So far, 7 crystals of space group Im-3m have been calculated with PBE in VASP, and their volume per atom and density are listed in the table.

```
crystal	volume per atom (Å³)	density (g/cm³)
AgSi3	17.05	4.68
Ta3As4	18.59	10.75
La3Ir5	20.58	13.90
TiGe4	20.60	5.46
As4S	21.61	5.10
BeGe6F3	30.71	2.71
Bi	40.30	8.61
```

At 40.30 Å³, the volume per atom of Bi is the largest in the set, while AgSi3 comes lowest with 17.05 Å³. Across these crystals, volume per atom does not follow density in any obvious way. Density is the mean atomic mass divided by the volume per atom. With the mass in u and the volume in Å³, multiplying by 1.6605 gives g/cm³.